## Minimum direct gaps for a set of crystals that contain oxygen

The following table presents calculated values of the minimum direct gaps for 13 crystals that contain oxygen. The calculations were performed in CP2K 2026.2 with LDA. The crystal structures used in these calculations had previously been relaxed with rVV10. The mean atomic mass listed in the table is not a result of the calculations but follows directly from the chemical formula.

| crystal | structure | minimum direct gap (eV) | mean atomic mass (u) |
|---|---|---|---|
| PbO | P4/nmm | 1.8 | 111.6 |
| Cd3PbO4 | I4mm | 0.2 | 76.1 |
| GeSn3O4 | Cm | 1.6 | 61.6 |
| MgSn3O4 | P4mm | 1.8 | 55.6 |
| Ga2Ge2O5 | P-3m1 | 0.7 | 40.5 |
| GeSnO2 | P4/nmm | 0.9 | 55.8 |
| ZnPbO2 | Pmma | 0.8 | 76.1 |
| GePb3O4 | Cm | 1.5 | 94.8 |
| H9C11O | P-1 | 1.9 | 7.5 |
| GeSnO4 | P-3m1 | 1.2 | 42.6 |
| ZnGeO2 | Pmma | 0.2 | 42.5 |
| In2Ge2O5 | P-3m1 | 0.3 | 50.5 |
| H17C20N2ClO4 | P1 | 3.1 | 8.7 |

Within this table, the minimum direct gap and the mean atomic mass show no clear relation to each other.